## Calculated minimum direct gaps of crystals that contain tellurium

For 13 crystals that contain tellurium, we calculated the minimum direct gaps with WC in FLEUR MaX-R8.1, and the results are collected in the table below. For the geometries, we relied on an earlier relaxation with PBE+D3(BJ). From the formula alone, the mean atomic mass is fixed, so it is not a computed result.

```
crystal           mean atomic mass (u)  minimum direct gap (eV)
Bi2Te3 (R-3m)                   160.15                     0.19
WMoTe4 (Cm)                     131.70                     0.94
BiSbTeSe2 (R3m)                 123.26                     0.29
W2TeSe3 (P3m1)                  122.03                     0.96
MoTeSe (R3m)                    100.84                     1.28
MoTeSe (P6_3mc)                 100.84                     1.30
As2Te2Se (R-3m)                  96.80                     0.20
As2Te2Se (R3m)                   96.80                     0.18
Mo2TeSe3 (P-3m1)                 92.74                     0.91
ScSbTeSe2 (R3m)                  90.45                     0.59
Ga2TeSe (R3m)                    86.50                     0.31
Ga2TeSe (P6_3mc)                 86.50                     0.27
MoTeS (R3m)                      85.20                     1.51
```

Within this set, the minimum direct gap shows no evident dependence on the mean atomic mass. Of all entries, MoTeS has the largest minimum direct gap (1.51 eV) and As2Te2Se (R3m) the smallest (0.18 eV).